Calculations with PBEsol in the unnamed code gave the maximum zone-centre phonon frequency without LO shift, density and minimum optical phonon frequency of the 18 crystals of space group R3m listed here.

```
crystal,"max. phonon at Γ, no LO shift (cm⁻¹)",density (g/cm³),min. optical phonon at Γ (cm⁻¹)
CsGeI3,130.2,4.7,22.5
Tl3SbSe3,196.4,7.9,27.6
MgPb3Te2Se2,209.5,7.6,39.4
Cd2AsCl,212.5,4.8,27.7
GaIn3As4,247.1,5.5,35.5
Ga3In2As5,260.8,5.4,33.7
ZnPbSeS,295.3,5.8,26.8
AlGaIn2As4,355.1,5.1,36.8
Al4GaBiAs4,358.6,4.7,29.8
InTlPN,431.0,7.2,41.1
Si4Sn,478.1,3.4,45.0
Si3Ge3Sn2C2,707.8,4.9,33.6
ZrNbSn2O6,729.4,6.1,50.7
ZnAl3GaCdO8,789.3,5.3,148.3
ZrHf2N4,795.5,9.1,64.5
BaCaTi2O6,812.2,5.1,-122.8
Si2GeN4,931.2,5.0,218.2
Si2C3,1107.4,3.2,139.1
```

The highest density was found for ZrHf2N4, at 9.1 g/cm³. The lowest density belonged to Si2C3, at 3.2 g/cm³. No clear relation between maximum zone-centre phonon frequency without LO shift and density was seen in this table. Imaginary phonon frequencies were listed in the table as negative numbers. Where such a value appeared, the structure was taken to be unstable in this form.